The table lists the transverse speed of sound, lattice parameter b, longitudinal speed of sound and lattice parameter a of 6 crystals of space group C222 that contain silver. We calculate all values with MACE-MPA-0 in MACE 0.3.16.

<table>
<tr><th>crystal</th><th>transverse speed of sound (km/s)</th><th>b (Å)</th><th>longitudinal speed of sound (km/s)</th><th>a (Å)</th></tr>
<tr><td>AgAuBi8</td><td>0.730</td><td>13.1163</td><td>2.313</td><td>6.8157</td></tr>
<tr><td>In8AgAu</td><td>0.780</td><td>12.0978</td><td>2.425</td><td>6.5365</td></tr>
<tr><td>CoAgSn8</td><td>1.414</td><td>11.5840</td><td>3.071</td><td>6.5690</td></tr>
<tr><td>Al8CuAg3</td><td>2.040</td><td>8.8996</td><td>4.822</td><td>5.2553</td></tr>
<tr><td>Al8NiAgIr2</td><td>2.557</td><td>8.4649</td><td>5.354</td><td>5.2845</td></tr>
<tr><td>Al8Cu3Ag</td><td>2.601</td><td>8.6520</td><td>5.538</td><td>5.0144</td></tr>
</table>

Crystals with a larger lattice parameter a tend to have a lower longitudinal speed of sound. Compared with In8AgAu, CoAgSn8 goes against the trend. It has a larger lattice parameter a, 6.5690 Å instead of 6.5365 Å, and still its longitudinal speed of sound of 3.071 km/s is higher than the 2.425 km/s of In8AgAu. For the lattice parameter a, we find a mean of 5.1847 Å among the 3 crystals that contain aluminium and a mean of 6.6404 Å among the others. The lattice parameter a ranges from 5.0144 Å for Al8Cu3Ag up to 6.8157 Å for AgAuBi8.